Density and volume per atom across crystals of space group P4/nmm

The numbers below are calculated, not measured. They give density and volume per atom for 16 crystals of space group P4/nmm, from SevenNet-0+D3(BJ) runs in SevenNet 0.13.0. The mean atomic mass isn't a calculated result. It follows from the formula.

```
crystal     density (g/cm³)  volume per atom (Å³)  mean atomic mass (u)
BiClO                   7.8                 18.56                  86.8
ZrSO                    5.6                 13.74                  46.4
Sb2Se2O                 6.3                 22.02                  83.5
SrPbF4                  6.3                 16.41                  61.8
SrZnPF                  4.8                 17.71                  50.7
LaZnPO                  6.0                 17.46                  62.8
BaSrZrHfO6              6.7                 14.57                  59.1
LiInO2                  5.4                 11.73                  38.4
KCdSb                   4.8                 31.21                  91.1
BaSrZrSnO6              6.1                 14.41                  53.1
SrZnSbF                 5.6                 21.58                  73.4
LaZnNO                  6.8                 14.38                  58.6
NbPO5                   3.9                 12.35                  29.1
RbLiS                   3.0                 22.73                  41.5
SrSnN2                  5.8                 16.68                  58.6
LaTeF                   7.0                 22.73                  95.2
```

Crystals with a larger volume per atom mostly have a higher mean atomic mass as well. It's a tendency, not a rule. It doesn't hold for every pair. RbLiS has a volume per atom of 22.73 Å³ and SrPbF4 one of 16.41 Å³. Still, the mean atomic mass of RbLiS (41.5 u) is lower than that of SrPbF4 (61.8 u). Of all these crystals, KCdSb has the largest volume per atom and LiInO2 the smallest. The values are 31.21 Å³ and 11.73 Å³. The mean volume per atom is 24.94 Å³ for the 3 crystals that contain antimony. For all others it is 16.42 Å³.

One caveat: some of these crystals exist only on paper. Whether all of them can be made is not shown by these calculations.